The table below lists 12 films with (100) faces with their electron affinity, band gap and mean nearest-neighbour distance, all calculated with PBE in GPAW 26.7.0.

```
crystal         crystal structure                    film  electron affinity (eV)  band gap (eV)  mean nearest-neighbour distance (Å)
GeTe(100)                    Pnma                   6.0 Å                    3.35            0.8                                 2.73
GaAlAs2(100)                P-4m2                  14.3 Å                    4.25            0.9                                 2.48
Al2GaAs3(100)               I-4m2                   6.1 Å                    4.90            0.3                                 2.47
Al2Ga3As5(100)               Imm2                   8.1 Å                    3.98            1.2                                 2.47
GeSe2(100)                   Fdd2                  12.8 Å                    4.25            1.2                                 2.37
Li3PSe4(100)                I-42m                   8.9 Å                    4.16            1.2                                 2.32
LiP5(100)                  Pna2_1                  10.5 Å                    3.84            0.6                                 2.28
ZrO2(100)                       –  9 Å, Zr at the surface                    2.16            2.9                                 2.06
ZrHfO4(100)                  Cmmm                  13.8 Å                    3.62            3.7                                 2.03
ZrGeO4(100)                  Cmmm                   9.9 Å                    6.97            0.5                                 1.92
Si2C(100)                    Imm2                   6.5 Å                    4.84            0.3                                 1.92
AlB2N3(100)                  Imm2                   5.5 Å                    3.10            2.6                                 1.56
```

Crystals with a larger band gap mostly have a smaller electron affinity, although this is a tendency rather than a strict rule. An exception appears with GeSe2(100) and LiP5(100). The electron affinity of GeSe2(100) is larger (4.25 eV, against 3.84 eV for LiP5(100)), even though GeSe2(100) has the larger band gap (1.2 eV, against 0.6 eV). We see the same kind of departure when comparing Al2Ga3As5(100) with GeTe(100). Here Al2Ga3As5(100) has the larger band gap, 1.2 eV as opposed to 0.8 eV, and yet its electron affinity (3.98 eV) is larger than that of GeTe(100) (3.35 eV).